### A survey of maximum atomic spin moment and density of states near the Fermi level in crystals of space group P-62m

For 7 crystals of space group P-62m, the maximum atomic spin moment and density of states near the Fermi level were calculated with LDA, using SIESTA. The results are collected in the table that follows. All structures entered the calculations already relaxed, the relaxation having been done with PBE. Mean atomic masses follow from the chemical formulas and are therefore not computed quantities.

```
crystal,mean atomic mass (u),max. spin moment of an atom (μB),DOS within 0.2 eV of the Fermi level (states/eV per atom)
CrCuAs,63.49,3.7,0.47
FeAgP,64.90,2.6,0.99
CrCoAs,61.95,2.6,1.18
FeAuP,94.60,2.5,0.91
CrFeAs,60.92,2.4,1.16
FeCuP,50.12,1.8,0.57
HfFeGe,102.32,0.9,0.75
```

The spread in maximum atomic spin moment is bounded by HfFeGe, at 0.9 μB, and CrCuAs, at 3.7 μB. No consistent connection between maximum atomic spin moment and density of states near the Fermi level can be read from these values. Replacing one element by its heavier neighbours in the same group does not move the maximum atomic spin moment in a single direction: FeCuP 1.8 μB, FeAgP 2.6 μB, FeAuP 2.5 μB.